Below are 11 films that contain nitrogen. For each, surface energy and mean nearest-neighbour distance were computed with PET-OMAD-S in UPET 0.3.1.

\begin{tabular}{lrrrr}
\hline
crystal & crystal structure & film & surface energy (J/m²) & mean nearest-neighbour distance (Å) \\
\hline
Al3InN4(010) & Cm & 8.0 Å & 1.89 & 1.88 \\
Ti6C5N(010) & C2/m & 13.5 Å & 4.01 & 2.08 \\
NaScZn4N4(100) & P2/m & 5.8 Å & 0.74 & 2.05 \\
Ta2WCN2(010) & Amm2 & 4.6 Å & 3.23 & 1.97 \\
Mo2N(11-20) & R-3m & 4.4 Å & 3.10 & 2.00 \\
HfNbN2(001) & Pmmn & 5.3 Å & 1.92 & 2.15 \\
Hf3TiC2N2(110) & P4mm & 11.4 Å & 1.54 & 2.16 \\
AlGa2N3(10-10) & P-3m1 & 5.2 Å & 2.86 & 1.88 \\
Ga2AsN(11-20) & P3m1 & 3.6 Å & 0.16 & 1.99 \\
Zr2CN(11-20) & R-3m & 8.2 Å & 3.15 & 2.19 \\
Ti2CN(11-20) & R-3m & 7.6 Å & 3.50 & 2.03 \\
\hline
\end{tabular}

Mean nearest-neighbour distance and surface energy show no clear relation in this table.